Maximum atomic spin moments of crystals of space group I4/mmm from calculation

The maximum atomic spin moments in this table belong to 12 crystals of space group I4/mmm and result from calculations with LDA in CP2K. Before these calculations, another method, PBEsol, relaxed the structures. Note the difference in origin: the calculations give the other values, while the formula gives the mean atomic mass.

```
crystal	mean atomic mass (u)	max. spin moment of an atom (μB)
LaMn4Al8	44	2.461
CsFe2As2	79	0.954
K2CuF4	31	0.000
ZrFe2Sn2	88	2.618
CaCo2P2	44	0.535
K2NiF4	30	1.510
La2MnO4	57	3.546
MgFe2O3	31	3.663
Mn3Ga	59	3.018
LaCo2P2	64	0.423
LaMn2Si2	61	2.052
ZrGa2Fe2	68	2.233
```

If you sort by maximum atomic spin moment, the mean atomic masses come out with no clear pattern. MgFe2O3 has the largest maximum atomic spin moment in the table, 3.663 μB, and K2CuF4 has the smallest, 0.000 μB.